Films with (11-20) faces, surface energy, density of states near the Fermi level, work function and mean nearest-neighbour distance

Below are the surface energy, density of states near the Fermi level, work function and mean nearest-neighbour distance for 7 films with (11-20) faces. I computed every value with PBE in Quantum ESPRESSO 7.5.

| crystal | crystal structure | film | surface energy (J/m²) | DOS within 0.2 eV of the Fermi level (states/eV per atom) | work function (eV) | mean nearest-neighbour distance (Å) |
|---|---|---|---|---|---|---|
| Ti2BrN(11-20) | P-6m2 | 6.2 Å | 0.48 | 0.9 | 3.47 | 2.18 |
| Ti2PBr(11-20) | P-6m2 | 6.7 Å | 0.89 | 0.9 | 3.75 | 2.45 |
| Al(11-20) | hcp | 5.7 Å | 0.90 | 0.5 | 4.05 | 2.72 |
| YCd2(11-20) | P6/mmm | 9.9 Å | 1.00 | 1.1 | 4.00 | 3.03 |
| Nb2CO(11-20) | P-6m2 | 7.5 Å | 2.48 | 0.6 | 4.01 | 2.16 |
| TiMoN2(11-20) | P-6m2 | 8.6 Å | 2.54 | 0.5 | 4.05 | 2.08 |
| TaNbC2(11-20) | R-3m | 6.3 Å | 3.17 | 0.4 | 4.11 | 2.13 |

Where the density of states near the Fermi level is higher, the work function is usually smaller. The rule is not strict. I note YCd2(11-20) as an exception. Against Ti2BrN(11-20), it has the higher density of states near the Fermi level (1.1 states/eV per atom against 0.9 states/eV per atom), while its work function is larger (4.00 eV against 3.47 eV).